**Computed density of states near the Fermi level and volume per atom for a set of crystals that contain niobium**

The table lists the density of states near the Fermi level and volume per atom of 11 crystals that contain niobium, which I calculated with PBEsol in the unnamed code. Only the mean atomic mass is not a calculated quantity here, since it follows from the formula.

| crystal | structure | mean atomic mass (u) | DOS within 0.2 eV of the Fermi level (states/eV per atom) | volume per atom (Å³) |
|---|---|---|---|---|
| NbVSi | P3m1 | 57 | 0.646 | 15.52 |
| NbCoMo | Ima2 | 83 | 1.088 | 14.34 |
| NbIn | I4_1/amd | 104 | 0.608 | 19.11 |
| NbPdSi | P-62m | 76 | 0.832 | 14.86 |
| SrNbAl2O6 | I-42m | 33 | 0.491 | 9.94 |
| Hf5NbC3 | P31m | 113 | 0.830 | 15.58 |
| NbNiGe2 | P4/nmm | 74 | 0.648 | 14.56 |
| Nb3Os | Pm-3n | 117 | 0.658 | 16.69 |
| Nb7W | I4/mmm | 104 | 1.257 | 17.23 |
| NbV4N5 | R-3m | 37 | 0.749 | 8.87 |
| Nb2InC | P6_3/mmc | 78 | 0.439 | 15.49 |

Most crystals with a larger volume per atom also have a higher mean atomic mass. NbVSi and NbCoMo go against this. NbVSi has the larger volume per atom of the two (15.52 Å³ against 14.34 Å³), but its mean atomic mass of 57 u is lower than the 83 u of NbCoMo.

With a volume per atom of 15.52 Å³ for NbVSi and 15.58 Å³ for Hf5NbC3, the two are close, yet the mean atomic mass differs clearly: 57 u against 113 u. Of all entries, NbIn shows the largest volume per atom, at 19.11 Å³, while the smallest volume per atom belongs to NbV4N5, at 8.87 Å³.